Indium-doped crystals: substitution energy, maximum gap near the Fermi level and change in volume per atom

All substitution energy, maximum gap near the Fermi level and change in volume per atom values in the following table come from r2SCAN calculations in the unnamed code. The table covers 17 indium-doped crystals.

| crystal | crystal structure | defect | substitution energy (eV) | max. gap near the Fermi level (eV) | change in volume (%) |
|---|---|---|---|---|---|
| SrZrO3 | Pnma | In-doped, cell of 40 atoms | 8.054 | 4.23 | 0.275 |
| ZrSiO4 | I4_1/a | In-doped, cell of 60 atoms | 6.566 | 4.65 | 2.401 |
| Si2N2O | Cmc2_1 | In-doped, cell of 40 atoms | 6.361 | 4.85 | 3.025 |
| CaSO4 | Cmcm | In-doped, cell of 48 atoms | 6.354 | 3.54 | 0.951 |
| Mg2SiO4 | spinel | In-doped, cell of 56 atoms | 6.231 | 4.04 | 2.560 |
| MnSiN2 | Pna2_1 | In-doped, cell of 32 atoms | 4.622 | 2.14 | 2.908 |
| GeO2 | P4_12_12 | In-doped, cell of 24 atoms | 3.495 | 2.45 | 1.872 |
| ZnSiN2 | I-42d | In-doped, cell of 32 atoms | 3.169 | 3.22 | 2.858 |
| SnO2 | Pbcn | In-doped, cell of 24 atoms | 2.454 | 2.00 | 1.636 |
| MgSiP2 | I-42d | In-doped, cell of 40 atoms | 1.917 | 1.62 | 0.047 |
| SiGe4SnN8 | I-4 | In-doped, cell of 28 atoms | 1.830 | 1.27 | 3.175 |
| Al3Ga4As5P2 | R3m | In-doped, cell of 42 atoms | 0.373 | 1.21 | 1.149 |
| Ga2HgS4 | I-4 | In-doped, cell of 35 atoms | 0.110 | 1.92 | 1.455 |
| Al2Ga5Sb7 | Imm2 | In-doped, cell of 28 atoms | 0.039 | 0.71 | 1.418 |
| GaAgTe2 | I-42d | In-doped, cell of 32 atoms | -0.085 | 0.71 | 1.363 |
| AlAgHg2S4 | I-42m | In-doped, cell of 32 atoms | -0.360 | 0.84 | 0.970 |
| Bi2SeO2 | I4/mmm | In-doped, cell of 25 atoms | -0.367 | 1.10 | -1.223 |

The highest substitution energy in the table belongs to In-doped SrZrO3 (8.054 eV), the lowest to In-doped Bi2SeO2 (-0.367 eV). I see a tendency for maximum gap near the Fermi level and substitution energy to go up together, with some exceptions. Among the exceptions I count In-doped Bi2SeO2 and In-doped Al2Ga5Sb7. Here the crystal with the larger maximum gap near the Fermi level, In-doped Bi2SeO2 (1.10 eV against 0.71 eV), has the lower substitution energy (-0.367 eV against 0.039 eV). Another pair that breaks the pattern is In-doped Si2N2O and In-doped SrZrO3. Of the two, In-doped Si2N2O has the larger maximum gap near the Fermi level (4.85 eV against 4.23 eV), but its substitution energy of 6.361 eV is lower than the 8.054 eV found for In-doped SrZrO3. Among the 4 crystals that contain gallium, the substitution energy averages 0.109 eV. The remaining crystals average 3.871 eV.

Each defect is neutral, and its energy counts atoms as exchanged with the pure elements.